Data on point defects in crystals that contain sulfur: outward shift of the neighbours, maximum shift of a host atom and density of states near the Fermi level

For 8 point defects in crystals that contain sulfur, the outward shift of the neighbours, maximum shift of a host atom and density of states near the Fermi level given here were obtained from r2SCAN+rVV10 calculations carried out with the unnamed code.

```
crystal    crystal structure                                              defect  mean outward shift of neighbours (Å)  max. shift of a host atom (Å)  DOS within 0.4 eV of the Fermi level (states/eV per atom)
Co5NiS8                F-43m          Co vacancy (6-fold site), cell of 27 atoms                                  0.06                          0.113                                                        0.6
Ni3S4                  Fd-3m          Ni vacancy (4-fold site), cell of 27 atoms                                  0.04                          0.042                                                        0.5
TaS2                     R3m           S vacancy (site 3 of 4), cell of 23 atoms                                 -0.05                          0.078                                                        0.5
NbWSe3S                 Pmm2  W vacancy (next to 2 S and 4 Se), cell of 23 atoms                                  0.07                          0.226                                                        0.4
TiMoSe2S2               P3m1                 Mo-on-Ti antisite, cell of 24 atoms                                 -0.01                          0.036                                                        0.3
TaMo3S8                 Pmm2           S vacancy (site 1 of 4), cell of 23 atoms                                 -0.02                          0.052                                                        0.3
ReMo3TeS7               P3m1           S vacancy (site 6 of 7), cell of 35 atoms                                  0.02                          0.080                                                        0.2
MoSnSe2S2               P3m1  Se-on-Sn antisite (next to 6 Se), cell of 36 atoms                                  0.09                          0.346                                                        0.2
```

The outward shift of the neighbours and the maximum shift of a host atom tend to rise together: where the outward shift of the neighbours is larger, the maximum shift of a host atom is mostly larger too. The tendency does not hold for every pair. The Ni vacancy in Ni3S4 has the larger outward shift of the neighbours (0.04 Å against -0.05 Å for the S vacancy in TaS2), yet its maximum shift of a host atom of 0.042 Å is smaller than that of the S vacancy in TaS2, at 0.078 Å. Among the entries, the Se-on-Sn antisite in MoSnSe2S2 has the largest outward shift of the neighbours at 0.09 Å, while the S vacancy in TaS2 has the smallest, at -0.05 Å.